In this exercise we work with 17 crystals of space group I4mm, whose Fermi velocities were computed at the PBEsol level in Quantum ESPRESSO 7.5. Mean atomic masses need no calculation of this kind, since they follow from the formula.

```
crystal  mean Fermi velocity (×10⁵ m/s)  mean atomic mass (u)
TaNbMo                            5.291                 123.3
PtMoGe                            4.537                 121.2
TiTaMo                            3.207                 108.3
YNbPd                             2.587                  96.1
InCuAg                           11.840                  95.4
NiRhRu                            3.468                  87.6
GaCuAg                           11.253                  80.4
SnP                              13.643                  74.8
AlCuAg                           11.051                  66.1
AlCoRu                            2.991                  62.3
AlFeMo                            2.938                  59.6
MnAlMo                            3.405                  59.3
CrAlMo                            2.784                  58.3
VAlMo                             2.782                  58.0
MnFeCo                            2.696                  56.6
VSiGe                             4.917                  50.6
AlNiCu                            6.520                  49.7
```

Within this table, Fermi velocity and mean atomic mass show no clear relation. Going down a group for a single element gives the series AlCuAg 11.051 ×10⁵ m/s, GaCuAg 11.253 ×10⁵ m/s, InCuAg 11.840 ×10⁵ m/s, along which the Fermi velocity increases at every step.